**Calculated formation energy and lattice parameter a of crystals of space group P6_3/mmc**

This table gives the formation energy and lattice parameter a for 8 crystals of space group P6_3/mmc. The values come from calculations with r2SCAN+D4, done in VASP.

| crystal | formation energy (eV/atom) | a (Å) |
|---|---|---|
| LaZnSi | -0.74 | 4.189 |
| NaI | -1.60 | 5.384 |
| SrZnSi | -0.51 | 4.266 |
| Mg2SbSe2 | -0.55 | 4.113 |
| BiS2 | 0.00 | 3.873 |
| Mg2SbTe2 | -0.36 | 4.459 |
| BaZnSi | -0.45 | 4.342 |
| Mg2SbS2 | -0.68 | 3.935 |

The lattice parameter a does not follow the formation energy in any clear way in this table. The formation energy is highest for BiS2, with 0.00 eV/atom. It is lowest for NaI, with -1.60 eV/atom. Along Mg2SbS2 -0.68 eV/atom, Mg2SbSe2 -0.55 eV/atom, Mg2SbTe2 -0.36 eV/atom, one element is replaced by the next one down its group. Each step raises the formation energy.